## Computed lattice parameter a, elastic constant C44 and linear thermal expansion coefficient at 300 K for crystals of the Cu3Au type

For 12 crystals of the Cu3Au type, the table gives the lattice parameter a, elastic constant C44 and linear thermal expansion coefficient at 300 K as obtained from PET-OMAD-S calculations carried out with UPET.

| crystal | a (Å) | C44 (GPa) | linear thermal expansion at 300 K (×10⁻⁶/K) |
|---|---|---|---|
| HfRh3 | 3.890 | 146 | 9 |
| Ni3Sn | 3.677 | 100 | 11 |
| HfIr3 | 3.922 | 194 | 7 |
| ZrIr3 | 3.932 | 189 | 7 |
| ZrHg3 | 4.357 | 41 | 16 |
| NbZn3 | 3.878 | 86 | 14 |
| Ni3Pb | 3.754 | 72 | 12 |
| Ni3Si | 3.462 | 132 | 10 |
| LaBi3 | 4.962 | 17 | 25 |
| Ni3Ge | 3.523 | 112 | 12 |
| MgPd3 | 3.906 | 79 | 10 |
| NiW3 | 3.863 | 137 | 7 |

Of the crystals listed, HfIr3 has the highest elastic constant C44, 194 GPa, and LaBi3 the lowest, 17 GPa. Crystals with a higher elastic constant C44 tend to have a smaller linear thermal expansion coefficient at 300 K, although the trend is not without exceptions. Ni3Ge and MgPd3 go against this trend. Ni3Ge has the higher elastic constant C44 of the two (112 GPa against 79 GPa), yet its linear thermal expansion coefficient at 300 K, 12 ×10⁻⁶/K, is larger than that of MgPd3, 10 ×10⁻⁶/K.